This table covers 14 crystals of space group P-6m2. For each crystal it gives the elastic constant C11 and volume per atom. The values come from calculations with MACE-MPA-0 in MACE.

```
crystal     C11 (GPa)  volume per atom (Å³)
Nb2MoCN2          486                10.865
Nb2VCN2           450                10.449
Co2Ni2SiGe        309                11.221
Al2Ni3Cu          287                11.913
Al2CuAgO4         279                10.923
Sc2GaInO6         248                12.411
Hf4AlCdC2         245                17.141
LaScIn2O6         177                15.089
MgCuO2            143                11.186
KZn4BiO3          103                19.312
Mg2Cd2AgAu         88                20.032
In2Se2S            83                27.102
La2CuP2Se          62                30.851
K3ICl2             26                36.718
```

As a rule, a higher elastic constant C11 goes with a smaller volume per atom in this table. Compare Sc2GaInO6 with MgCuO2. Sc2GaInO6 has an elastic constant C11 of 248 GPa, MgCuO2 one of 143 GPa. Still, Sc2GaInO6 has a larger volume per atom, with 12.411 Å³ against 11.186 Å³.

Co2Ni2SiGe and Al2CuAgO4 are another exception. Co2Ni2SiGe has the higher elastic constant C11, with 309 GPa against 279 GPa. Yet its volume per atom of 11.221 Å³ is larger than that of Al2CuAgO4, which is 10.923 Å³. Take the 3 crystals that contain carbon. Their elastic constants C11 average 394 GPa. The remaining crystals average 164 GPa. No crystal in the table has an elastic constant C11 above that of Nb2MoCN2, which is 486 GPa. No crystal has one below that of K3ICl2, which is 26 GPa.